### The density, lattice parameter a, band gap and effective electron mass of crystals of space group Pm that contain arsenic

The table below lists the density, lattice parameter a, band gap and effective electron mass of 9 crystals of space group Pm that contain arsenic, all of which were calculated with PBE in the unnamed code. Band gaps calculated with PBE are usually smaller than measured ones. Volumes calculated with PBE tend to be a little larger than measured ones, which makes the resulting densities slightly too low.

| crystal | density (g/cm³) | a (Å) | band gap (eV) | electron mass (mₑ) |
|---|---|---|---|---|
| Ga4In4AsP7 | 4.5 | 9.97 | 0.66 | 0.05 |
| AlGa2As2P | 4.2 | 6.93 | 0.99 | 0.07 |
| Al3SbAs2 | 3.8 | 7.22 | 0.90 | 0.12 |
| Cs9K3In2As6 | 4.0 | 10.84 | 0.40 | 0.17 |
| Cs7K5In2As6 | 3.5 | 10.35 | 0.45 | 0.19 |
| Al12Sb2As9P | 3.6 | 7.09 | 1.21 | 0.20 |
| ZrAsPS6 | 2.6 | 7.14 | 1.18 | 0.75 |
| Zr2As3PS12 | 2.7 | 7.15 | 0.94 | 0.84 |
| Zr2AsP3S12 | 2.6 | 6.91 | 1.28 | 0.85 |

The table suggests that a higher density goes, more often than not, with a smaller effective electron mass. This tendency does not hold everywhere. Cs9K3In2As6 has a higher density than Al3SbAs2 (4.0 g/cm³ against 3.8 g/cm³), yet its effective electron mass of 0.17 mₑ is larger than the 0.12 mₑ of Al3SbAs2. Taking the mean effective electron mass separately, we obtain 0.81 mₑ for the 3 crystals that contain sulfur and 0.13 mₑ for all others.